### A table of minimum direct gaps for crystals that contain phosphorus

This table brings together 9 crystals that contain phosphorus and their minimum direct gaps. The numbers come from r2SCAN+D4 calculations run in VASP. The atomic positions and cell shapes were relaxed in advance, using PBEsol. Keep in mind that the mean atomic mass column is taken from the formula, not from the calculations.

```
crystal             mean atomic mass (u)  minimum direct gap (eV)
CaIn2P2 (P6_3/mmc)                    66                     1.20
AlInAsP (Pmm2)                        62                     1.61
Ga2AsP (R3m)                          61                     1.29
Al2SbP (R3m)                          52                     0.89
Al5As4P (I-4)                         47                     2.24
AlGa2P3 (I-4m2)                       43                     2.08
Al2AsP (R3m)                          40                     2.58
LiCdPS4 (I-4)                         40                     3.48
LiZnPS4 (I-4)                         33                     3.46
```

Looking down the minimum direct gap column, the largest value belongs to LiCdPS4 (3.48 eV) and the smallest to Al2SbP (0.89 eV). On the whole, crystals with a higher mean atomic mass have a smaller minimum direct gap, though not every pair follows this. Not all crystals follow this pattern. The mean atomic mass is higher for AlInAsP (62 u) than for Al2SbP (52 u), whereas the minimum direct gap of AlInAsP (1.61 eV) is larger than that of Al2SbP (0.89 eV).